# Distance to the site's neighbours, change in volume per atom, maximum gap near the Fermi level and substitution energy of sulfur-doped crystals that contain oxygen

What follows is a table of 8 sulfur-doped crystals that contain oxygen. The distance to the site's neighbours, change in volume per atom, maximum gap near the Fermi level and substitution energy given for each were calculated in the unnamed plane-wave code with r2SCAN.

| crystal | crystal structure | defect | mean distance to neighbours (Å) | change in volume (%) | max. gap near the Fermi level (eV) | substitution energy (eV) |
|---|---|---|---|---|---|---|
| Bi2SeO2 | I4/mmm | S-doped, cell of 25 atoms | 3.5322 | -0.9 | 0.9 | 0.04 |
| SrBi2O6 | P-31m | S-doped, cell of 27 atoms | 2.5216 | 3.3 | 1.1 | 1.98 |
| YBi2BrO4 | P4/mmm | S-doped, cell of 32 atoms | 3.6484 | -1.5 | 1.3 | 2.70 |
| MgWO4 | P2/c | S-doped, cell of 24 atoms | 2.1670 | 8.7 | 2.6 | 4.53 |
| YCuO2 | R-3m | S-doped, cell of 52 atoms | 2.0117 | 1.6 | 2.9 | 2.87 |
| ZnAl2O4 | spinel | S-doped, cell of 28 atoms | 2.2220 | 4.7 | 3.6 | 4.91 |
| SrCa4O5 | C2/m | S-doped, cell of 30 atoms | 2.6553 | 4.4 | 3.8 | 3.01 |
| YGaO3 | Pnma | S-doped, cell of 40 atoms | 2.4043 | 3.4 | 4.1 | 4.64 |

On the whole, the maximum gap near the Fermi level is larger where the substitution energy is higher. This is a tendency, not a strict law. S-doped MgWO4 is an exception: its substitution energy is higher than that of S-doped YCuO2 (4.53 eV against 2.87 eV), yet its maximum gap near the Fermi level is smaller, 2.6 eV against 2.9 eV.

The maximum gap near the Fermi level spans a range from 0.9 eV for S-doped Bi2SeO2 up to 4.1 eV for S-doped YGaO3. If we separate the 3 crystals that contain bismuth from the rest, the mean maximum gap near the Fermi level is 1.1 eV in the first group and 3.4 eV in the second.

The defect energies assume neutral defects, with atoms exchanged with the pure elements.